## Crystals that contain vanadium, with formation energy, mean nearest-neighbour distance and density

Listed: formation energy, mean nearest-neighbour distance and density of 16 crystals that contain vanadium, computed with LDA in SIESTA.

```
crystal             formation energy (eV/atom)  mean nearest-neighbour distance (Å)  density (g/cm³)
VSi (Cmmm)                              -0.389                                2.448              5.3
TaVN2 (P-6)                             -1.756                                1.989             10.8
ZrV5CN5 (P3m1)                          -1.503                                2.045              6.7
VO2 (rutile)                            -2.849                                1.892              4.9
TiVO4 (Pmc2_1)                          -3.024                                1.806              3.0
VCrNi8 (P4/m)                           -0.135                                2.419              9.3
VNi3Si3Ge (Pm)                          -0.406                                2.322              6.5
Ti3V3Al2C4 (P-3m1)                      -0.768                                2.145              4.9
VInO4 (Cmmm)                            -2.260                                1.893              5.8
Ta2VN3 (P-6m2)                          -1.770                                2.138             12.9
Ta2NbV3N6 (P31m)                        -1.344                                1.888              8.4
TaNb2V3N6 (P31m)                        -1.339                                1.887              7.3
VZn3 (Cu3Au type)                       -0.092                                2.617              8.1
V3Sb2 (R-3m)                            -0.147                                2.614              7.7
VIrSi2 (Pmc2_1)                         -0.432                                2.334              9.5
ScVAl2Sb2 (F222)                        -0.197                                2.746              5.9
```

A larger mean nearest-neighbour distance mostly goes with a higher formation energy here. The trend is not followed by Ta2VN3 and TaNb2V3N6. The mean nearest-neighbour distance of Ta2VN3 is larger (2.138 Å, against 1.887 Å for TaNb2V3N6), while the formation energy of Ta2VN3, at -1.770 eV/atom, is lower than the -1.339 eV/atom of TaNb2V3N6.